**Crystals of two elements, with calculated degree of spin polarisation near the Fermi level and density**

Each row of the table is one of 12 crystals of two elements, and the columns give its degree of spin polarisation near the Fermi level and density. The numbers were calculated in VASP with r2SCAN+rVV10.

```
crystal             degree of spin polarisation (%)  density (g/cm³)
FeBr2 (CdI2 type)                               100             4.88
VSi3 (Pm-3n)                                     65             4.27
FeO (rock salt)                                 100             6.20
Mn3Si (Cu3Au type)                               50             6.73
MnCo3 (Cu3Au type)                               60             8.30
TmSb (rock salt)                                 87             8.20
CoCu (WC type)                                   45             9.11
CrSi2 (fluorite)                                  0             3.93
Co2Pd (I4/mmm)                                   61            10.15
ReCl6 (R-3)                                     100             4.02
MnGa (P4/mmm)                                    27             7.74
Mn3Pb (Cu3Au type)                               69             8.63
```

Averaging the degree of spin polarisation near the Fermi level over the 3 crystals that contain silicon gives 38 %. The same average over the other crystals gives 72 %. The degree of spin polarisation near the Fermi level and the density do not follow each other in any clear way here.